### Computed effective electron mass and minimum direct gap of crystals that contain rubidium

We calculate the effective electron mass and minimum direct gap of 7 crystals that contain rubidium with PBE, using GPAW, and collect the results below. The mean atomic mass does not come from the calculations. It follows directly from the formula.

| crystal | structure | electron mass (mₑ) | minimum direct gap (eV) | mean atomic mass (u) |
|---|---|---|---|---|
| Rb5CuSe3 | P-62m | 0.228 | 0.439 | 81 |
| Rb2Na2Se3S3 | Cm | 0.344 | 0.471 | 55 |
| Rb5AgSe3 | P-62m | 0.261 | 0.951 | 86 |
| Rb5NaSe3 | P-62m | 0.266 | 1.084 | 76 |
| CsRbLi4I6 | C2/m | 0.322 | 3.626 | 84 |
| Rb2BrCl | P4mm | 0.353 | 4.170 | 72 |
| Rb2SnF6 | P-3 | 0.698 | 5.243 | 45 |

The effective electron mass and the minimum direct gap mostly increase together across the table. Rb2Na2Se3S3 and Rb5NaSe3 go the other way. Rb2Na2Se3S3 has the larger effective electron mass, 0.344 mₑ against 0.266 mₑ, and still its minimum direct gap is smaller, 0.471 eV against 1.084 eV.